This table covers 7 crystals of space group P3m1 that contain carbon and gives density of states near the Fermi level, Poisson's ratio, elastic constant C33 and elastic constant C44 for each. The values come from r2SCAN calculations run in VASP 6.6.1.

<table>
<tr><th>crystal</th><th>DOS within 0.2 eV of the Fermi level (states/eV per atom)</th><th>Poisson's ratio</th><th>C33 (GPa)</th><th>C44 (GPa)</th></tr>
<tr><td>SiC</td><td>0.2</td><td>0.167</td><td>561</td><td>134.8</td></tr>
<tr><td>HfWC</td><td>0.2</td><td>0.282</td><td>501</td><td>125.0</td></tr>
<tr><td>GeC</td><td>0.2</td><td>0.167</td><td>472</td><td>139.7</td></tr>
<tr><td>TiWSiC3</td><td>0.4</td><td>0.385</td><td>407</td><td>15.0</td></tr>
<tr><td>Si2C</td><td>0.2</td><td>0.239</td><td>403</td><td>72.9</td></tr>
<tr><td>Si5C</td><td>0.1</td><td>0.225</td><td>285</td><td>71.0</td></tr>
<tr><td>TiNb2SiC4</td><td>0.5</td><td>0.357</td><td>228</td><td>58.4</td></tr>
</table>

Elastic constant C44 and elastic constant C33 go together, as a rule. A higher elastic constant C44 mostly comes with a higher elastic constant C33. Si5C and TiWSiC3 go against this. Si5C has the higher elastic constant C44 (71.0 GPa against 15.0 GPa) but the lower elastic constant C33 (285 GPa against 407 GPa). The highest elastic constant C33 belongs to SiC (561 GPa), and the lowest elastic constant C33 to TiNb2SiC4 (228 GPa).